Using GPAW with r2SCAN, the maximum atomic spin moments were computed for 10 crystals of space group R-3m. The table below summarises the results. The crystal structures had been relaxed with PBEsol before these calculations were made. The mean atomic mass given in the table was not a result of the calculations but followed from the chemical formula.

| crystal | mean atomic mass (u) | max. spin moment of an atom (μB) |
|---|---|---|
| CoPd | 83 | 2.115 |
| Fe6CuSn4 | 79 | 2.534 |
| In2Fe4Co | 73 | 2.749 |
| Co3Sn2S2 | 68 | 0.427 |
| Ni5Cu3 | 61 | 0.614 |
| Ga2Fe4Co | 60 | 2.572 |
| FeCo | 57 | 2.800 |
| Ba3Mn2O8 | 50 | 1.681 |
| La2AlFeO6 | 46 | 3.354 |
| AlCo | 43 | 1.163 |

The largest maximum atomic spin moment in the table was that of La2AlFeO6 (3.354 μB), and the smallest was that of Co3Sn2S2 (0.427 μB). The values did not reveal any clear connection between the maximum atomic spin moment and the mean atomic mass. The 5 crystals that contain iron had a mean maximum atomic spin moment of 2.802 μB, compared with 1.200 μB for the others.